Crystals of space group R-3m compared by minimum direct gaps

We calculated the minimum direct gaps of 13 crystals of space group R-3m with HSE06@PBE, running the calculations in GPAW. The table gathers the results. The structures used here were relaxed beforehand with PBEsol, another method. Note the difference in origin: the mean atomic mass follows from the formula, not from the calculations.

| crystal | mean atomic mass (u) | minimum direct gap (eV) |
|---|---|---|
| BaHgTe2 | 148 | 0.9 |
| YTlSe2 | 113 | 2.5 |
| Cs3RbI3Cl | 113 | 4.7 |
| NaSbSe2 | 76 | 1.4 |
| NaLuS2 | 66 | 4.4 |
| ZrCdN2 | 58 | 3.5 |
| NaSbS2 | 52 | 1.8 |
| AlIn3Cd2O8 | 52 | 2.7 |
| K4TaAlCl12 | 44 | 2.9 |
| Zr3Ge3N8 | 43 | 2.8 |
| InBN2 | 38 | 1.6 |
| KLiI2O8 | 36 | 4.2 |
| MgS2 | 29 | 2.2 |

Scanning the minimum direct gap column, you will find the largest value for Cs3RbI3Cl, at 4.7 eV, and the smallest for BaHgTe2, at 0.9 eV. The minimum direct gap and the mean atomic mass do not follow each other in any clear way across these crystals.